# Calculated elastic constant C11, elastic constant C13, mean nearest-neighbour distance and heat capacity at 300 K of crystals of two elements

For 12 crystals of two elements I computed the elastic constant C11, elastic constant C13, mean nearest-neighbour distance and heat capacity at 300 K with PET-OMAD-S in UPET 0.3.1. The table gives the results.

| crystal | structure | C11 (GPa) | C13 (GPa) | mean nearest-neighbour distance (Å) | isobaric heat capacity at 300 K (J/(K·mol of atoms)) |
|---|---|---|---|---|---|
| SrMg2 | P6_3/mmc | 42.1 | 14.35 | 3.3438 | 25.0 |
| TaGa3 | I4/mmm | 189.9 | 68.42 | 2.6706 | 24.8 |
| NbGa3 | I4/mmm | 205.3 | 53.47 | 2.6685 | 24.5 |
| BaAl4 | I4/mmm | 78.4 | 33.45 | 2.8365 | 23.7 |
| In2S3 | R-3c | 121.1 | 52.38 | 2.5610 | 23.4 |
| AlNi | R-3m | 218.2 | 70.97 | 2.4879 | 22.9 |
| Al3Ni2 | P-3m1 | 240.6 | 64.11 | 2.4202 | 22.3 |
| CdO | P4_2/mnm | 95.0 | 96.86 | 2.1565 | 21.4 |
| CrSi2 | P6_422 | 402.4 | 121.52 | 2.4538 | 20.6 |
| Si5Ge | I-4m2 | 156.2 | 60.63 | 2.3606 | 20.6 |
| OsB2 | P6_3/mmc | 434.6 | 218.67 | 1.9703 | 16.3 |
| HfH2 | I4/mmm | 216.2 | 133.52 | 2.0305 | 10.0 |

SrMg2 has the largest mean nearest-neighbour distance in the table (3.3438 Å), and OsB2 has the smallest mean nearest-neighbour distance (1.9703 Å). Broadly, the mean nearest-neighbour distance rises with the heat capacity at 300 K across the table, though not in every case. CdO and CrSi2 go against this. CdO has the higher heat capacity at 300 K of the two (21.4 J/(K·mol of atoms) against 20.6 J/(K·mol of atoms)), but its mean nearest-neighbour distance of 2.1565 Å is smaller than the 2.4538 Å of CrSi2. The heat capacity at 300 K hardly separates SrMg2 (25.0 J/(K·mol of atoms)) from TaGa3 (24.8 J/(K·mol of atoms)), but the mean nearest-neighbour distance does, at 3.3438 Å and 2.6706 Å.